We calculated the density of states near the Fermi level and mean nearest-neighbour distance of 15 films that contain boron. The method was PBEsol, and the program was VASP. The results are in the table.

```
crystal       crystal structure                    film  DOS within 0.2 eV of the Fermi level (states/eV per atom)  mean nearest-neighbour distance (Å)
CoNiB(010)                 Ima2                   4.9 Å                                                      1.040                                 1.97
MoB(001)                   Cmcm                   7.7 Å                                                      0.675                                 2.03
WMoB2(100)                I-4m2                   4.7 Å                                                      0.641                                 2.03
CoNiB2(100)              Pmn2_1                   7.4 Å                                                      0.615                                 1.92
FeNiB2(010)                Amm2                   8.6 Å                                                      0.567                                 1.93
CoB(010)                      –  11 Å, B at the surface                                                      0.527                                 1.95
WB2(10-10)             P6_3/mmc                   5.0 Å                                                      0.471                                 1.82
Co2MoB4(001)               Immm                  12.3 Å                                                      0.412                                 1.92
MnCoB4(110)                Pmm2                   9.4 Å                                                      0.390                                 1.82
NiB(001)                   Cmcm                   7.4 Å                                                      0.331                                 1.93
Be2B(111)          antifluorite                  15.8 Å                                                      0.321                                 1.95
RuB2(100)                  Pmmn                   8.6 Å                                                      0.289                                 1.88
TaB2(11-20)              P6/mmm                   9.3 Å                                                      0.280                                 1.98
MgBC(11-20)               P-6m2                   7.1 Å                                                      0.203                                 1.86
RhB(10-10)            NiAs type                  11.6 Å                                                      0.203                                 2.08
```

The mean density of states near the Fermi level was 0.638 states/eV per atom for the 4 crystals that contain nickel. It was 0.401 states/eV per atom for all other crystals. In these crystals, the mean nearest-neighbour distance did not follow the density of states near the Fermi level in any clear way.